Below are calculated volume per atom and density for 11 crystals of the NiAs type. The method throughout is PBEsol, and the code is VASP. The mean atomic mass is not a calculated result. It follows directly from the formula.

<table>
<tr><th>crystal</th><th>mean atomic mass (u)</th><th>volume per atom (Å³)</th><th>density (g/cm³)</th></tr>
<tr><td>NaF</td><td>21.0</td><td>12.3</td><td>2.83</td></tr>
<tr><td>KF</td><td>29.0</td><td>18.7</td><td>2.58</td></tr>
<tr><td>KCl</td><td>37.3</td><td>30.7</td><td>2.02</td></tr>
<tr><td>KBr</td><td>59.5</td><td>35.5</td><td>2.79</td></tr>
<tr><td>BaO</td><td>76.7</td><td>20.4</td><td>6.24</td></tr>
<tr><td>RbBr</td><td>82.7</td><td>40.2</td><td>3.41</td></tr>
<tr><td>KI</td><td>83.0</td><td>43.3</td><td>3.18</td></tr>
<tr><td>HgP</td><td>115.8</td><td>20.2</td><td>9.52</td></tr>
<tr><td>PdTe</td><td>117.0</td><td>21.0</td><td>9.25</td></tr>
<tr><td>PbSb</td><td>164.5</td><td>31.9</td><td>8.55</td></tr>
<tr><td>PtBi</td><td>202.0</td><td>22.6</td><td>14.84</td></tr>
</table>

There is a rough trend in the table: a higher density mostly comes with a higher mean atomic mass. For NaF and KCl the rule breaks down. The density is 2.83 g/cm³ for NaF and 2.02 g/cm³ for KCl, while the mean atomic mass is 21.0 u for NaF and 37.3 u for KCl, so the mean atomic mass of NaF is lower. Although the atoms of KCl are heavier, it is the less dense of the two because they take up more room, with a volume per atom of 30.7 Å³ against 12.3 Å³ for NaF. Density is the mean atomic mass divided by the volume per atom, so this fully accounts for it. For KF 2.58 g/cm³, KCl 2.02 g/cm³, KBr 2.79 g/cm³, KI 3.18 g/cm³, where one element steps down its group, the density follows no single direction. If we take only the 4 crystals that contain potassium, the density averages 2.64 g/cm³. Over the remaining crystals it averages 7.81 g/cm³. The highest density belongs to PtBi, with 14.84 g/cm³, and the lowest density to KCl, with 2.02 g/cm³.